# Crystals that contain sulfur: calculated band gaps

The band gaps in this table belong to 11 crystals that contain sulfur and result from calculations with TPSS in VASP 6.6.1. The crystal structures were relaxed with PBEsol before these calculations. The mean atomic mass is not a result of the calculations. It follows directly from the formula.

| crystal | structure | band gap (eV) | mean atomic mass (u) |
|---|---|---|---|
| RhWS2O2 | Cmmm | 0.00 | 63.81 |
| PdSeS | P2_1/c | 0.00 | 72.48 |
| Na6CS | R-3m | 0.00 | 22.75 |
| Pb5Te2Se2S | Imm2 | 0.29 | 148.12 |
| Pb4TeSeS2 | Pm | 0.41 | 137.44 |
| HfSnS4 | Pc | 0.45 | 70.91 |
| ZnCdSeS | P3m1 | 0.75 | 72.21 |
| InCd2AgS4 | Pmn2_1 | 0.97 | 71.97 |
| BiS2 | C2/m | 1.07 | 91.03 |
| NaLiS2 | P6_3/mmc | 1.15 | 23.51 |
| NaLiS2 | P-3m1 | 1.39 | 23.51 |

The band gap and the mean atomic mass show no clear relation in this table.